Point defects in crystals that contain oxygen: maximum shift of a host atom, maximum gap near the Fermi level, outward shift of the neighbours and defect formation energy

For 11 point defects in crystals that contain oxygen I calculated maximum shift of a host atom, maximum gap near the Fermi level, outward shift of the neighbours and defect formation energy with r2SCAN. The runs were done in VASP 6.6.1, and the results are in the table.

```
crystal,crystal structure,defect,max. shift of a host atom (Å),max. gap near the Fermi level (eV),mean outward shift of neighbours (Å),defect formation energy (eV)
RbNbO3,Amm2,"Nb vacancy, cell of 29 atoms",1.693,1.6,-0.23,13.5
Li2SiO3,Cmc2_1,"Li-on-Si antisite, cell of 36 atoms",0.398,4.9,0.14,10.2
In2O3,Ia-3,"In vacancy (site 1 of 2), cell of 39 atoms",0.192,1.5,0.18,10.0
ZrHf2TiO8,I-42m,"O vacancy (3-fold site), cell of 23 atoms",0.228,2.5,-0.03,6.4
HfTi2VO8,Pm,"O vacancy (site 6 of 8), cell of 23 atoms",0.211,2.4,-0.01,6.1
LaP3O9,C222_1,"O vacancy (site 4 of 5), cell of 25 atoms",0.276,4.6,-0.18,4.7
SiGeSn2O8,Immm,"O vacancy (next to 1 Ge, 1 Si and 1 Sn), cell of 23 atoms",0.700,2.2,-0.18,4.3
BeO,P4_2/mnm,"Be vacancy, cell of 31 atoms",0.168,7.4,0.14,3.4
MgZnO2,R-3m,"Zn-on-Mg antisite, cell of 28 atoms",0.028,3.0,0.03,3.0
Mg4ZnO5,C2/m,"Zn-on-Mg antisite (site 2 of 2), cell of 30 atoms",0.033,4.1,0.03,3.0
Na6BrClO2,Fm-3m,"Br-on-Cl antisite, cell of 40 atoms",0.022,2.7,0.02,0.2
```

There is a positive tendency between maximum shift of a host atom and defect formation energy. Where the maximum shift of a host atom is larger, the defect formation energy is mostly higher too. The O vacancy in SiGeSn2O8 and the In vacancy in In2O3 do not fit the tendency. The maximum shift of a host atom of the O vacancy in SiGeSn2O8 is larger (0.700 Å against 0.192 Å), while its defect formation energy is lower (4.3 eV against 10.0 eV). Maximum shift of a host atom ranges from 0.022 Å for the Br-on-Cl antisite in Na6BrClO2 to 1.693 Å for the Nb vacancy in RbNbO3.

All defects are neutral. Energies refer to atoms exchanged with the pure elements.